## Crystals that contain nitrogen, mean nearest-neighbour distance, density and Fermi velocity

I ran PBE calculations in VASP for 6 crystals that contain nitrogen, and the table collects their mean nearest-neighbour distance, density and Fermi velocity.

| crystal | structure | mean nearest-neighbour distance (Å) | density (g/cm³) | mean Fermi velocity (×10⁵ m/s) |
|---|---|---|---|---|
| V2PN | R-3m | 2.14 | 5.5 | 2.6 |
| EuSnAsN | P3m1 | 2.37 | 6.5 | 2.2 |
| TiMoCN | P3m1 | 2.16 | 6.8 | 2.6 |
| VMoN2 | Imm2 | 2.12 | 7.7 | 3.9 |
| ZrNbN2 | R-3m | 2.25 | 7.7 | 8.1 |
| ZrHfCN | R3m | 2.30 | 9.9 | 8.4 |

Sorting by Fermi velocity puts the crystals roughly, but not exactly, in order of rising density. One case against the trend: for V2PN the Fermi velocity is 2.6 ×10⁵ m/s and the density is 5.5 g/cm³, for EuSnAsN the Fermi velocity is 2.2 ×10⁵ m/s and the density is 6.5 g/cm³. The higher Fermi velocity here comes with the lower density. The highest density in the table belongs to ZrHfCN (9.9 g/cm³), the lowest to V2PN (5.5 g/cm³).